The table lists the mean nearest-neighbour distance and effective hole mass of 10 crystals that contain potassium, calculated with PBE+D4 in CP2K 2026.2.

```
crystal            mean nearest-neighbour distance (Å)  hole mass (mₑ)
K5Sr2Sb3 (I4/mmm)                                3.547           0.496
K5BaSrSb3 (I-4m2)                                3.588           0.504
K5Ba2Sb3 (I4/mmm)                                3.627           0.541
KAg3Cl4 (Pm-3m)                                  2.857           0.842
KNa2SbS4 (I-42m)                                 2.623           1.063
K2NaSbS4 (I-42m)                                 2.651           1.354
K2BrCl (P4/mmm)                                  3.236           1.442
KLi6BiO6 (R-3m)                                  2.052           1.769
KBiO2 (R-3m)                                     2.535           2.489
KAgO (I4/mmm)                                    2.283           2.827
```

The mean nearest-neighbour distance ranges from 2.052 Å for KLi6BiO6 to 3.627 Å for K5Ba2Sb3. In most cases the effective hole mass is smaller where the mean nearest-neighbour distance is larger. K5Ba2Sb3 deviates from this trend: its mean nearest-neighbour distance (3.627 Å) exceeds that of K5Sr2Sb3 (3.547 Å), yet its effective hole mass (0.541 mₑ) is larger than that of K5Sr2Sb3 (0.496 mₑ).